### Computed maximum atomic spin moment, maximum gap near the Fermi level and change in volume per atom for point defects in crystals that contain nitrogen

You'll find 6 point defects in crystals that contain nitrogen listed below together with their maximum atomic spin moment, maximum gap near the Fermi level and change in volume per atom, each calculated with PBE using VASP 6.6.1.

```
crystal  crystal structure                                                                defect  max. spin moment of an atom (μB)  max. gap near the Fermi level (eV)  change in volume (%)
ZnSiN2                P3m1                                            Cu-doped, cell of 36 atoms                             0.320                               0.311                -0.576
GaN               wurtzite  Mn-doped, +4.5% biaxial strain in the (0001) plane, cell of 36 atoms                             3.538                               0.540                -0.593
Al3InN4              P-43m                                            Fe-doped, cell of 32 atoms                             3.702                               1.198                -1.961
GaAlN2                C222   Hg-doped, −0.5% biaxial strain in the (110) plane, cell of 32 atoms                             0.104                               1.666                 2.363
ScN            zinc blende                                                              12.5% Mg                             0.111                               2.695                -0.531
Al5GaN6               P31m                                             C-doped, cell of 36 atoms                             0.282                               2.873                 0.958
```

The table suggests that the change in volume per atom tends to be smaller in crystals whose maximum atomic spin moment is larger, at least as a rule. There are exceptions, such as C-doped Al5GaN6 compared with ScN with 12.5% Mg. The maximum atomic spin moment is larger for C-doped Al5GaN6, at 0.282 μB rather than 0.111 μB, and yet the change in volume per atom is larger, at 0.958 % rather than -0.531 %. The mean change in volume per atom is 0.909 % for the 3 crystals that contain gallium and -1.023 % for all the others. The change in volume per atom is largest for Hg-doped GaAlN2, at 2.363 %, and smallest for Fe-doped Al3InN4, at -1.961 %.